### Computed minimum direct gap and volume per atom across a set of crystals that contain tin

Using CP2K, the minimum direct gap and volume per atom of the 11 crystals that contain tin collected in this table were computed with rev-vdW-DF2.

```json
[
  {"crystal": "SnO2 (rutile)", "minimum direct gap (eV)": 0.38, "volume per atom (Å³)": 12.74},
  {"crystal": "CaSnO3 (R-3)", "minimum direct gap (eV)": 3.01, "volume per atom (Å³)": 13.78},
  {"crystal": "InCo3SnS2 (R-3m)", "minimum direct gap (eV)": 0.39, "volume per atom (Å³)": 15.86},
  {"crystal": "Nb2Sn3S10 (C2/m)", "minimum direct gap (eV)": 0.52, "volume per atom (Å³)": 22.57},
  {"crystal": "ZrSn2S6 (P-3m1)", "minimum direct gap (eV)": 1.41, "volume per atom (Å³)": 22.94},
  {"crystal": "GeSnS4 (I4_1/a)", "minimum direct gap (eV)": 0.86, "volume per atom (Å³)": 24.28},
  {"crystal": "Si2Sn (Imm2)", "minimum direct gap (eV)": 0.76, "volume per atom (Å³)": 25.24},
  {"crystal": "ZnSnS2 (R3m)", "minimum direct gap (eV)": 0.97, "volume per atom (Å³)": 25.31},
  {"crystal": "K2SnAs2S6 (P-3)", "minimum direct gap (eV)": 1.37, "volume per atom (Å³)": 25.98},
  {"crystal": "Sn2Se3S (P3m1)", "minimum direct gap (eV)": 0.51, "volume per atom (Å³)": 26.00},
  {"crystal": "GeSnTe2 (Pmn2_1)", "minimum direct gap (eV)": 0.41, "volume per atom (Å³)": 31.83}
]
```

Among these crystals, GeSnTe2 has the largest volume per atom, 31.83 Å³, and SnO2 the smallest volume per atom, 12.74 Å³. For these entries, knowing the volume per atom does not allow the minimum direct gap to be judged in any clear way.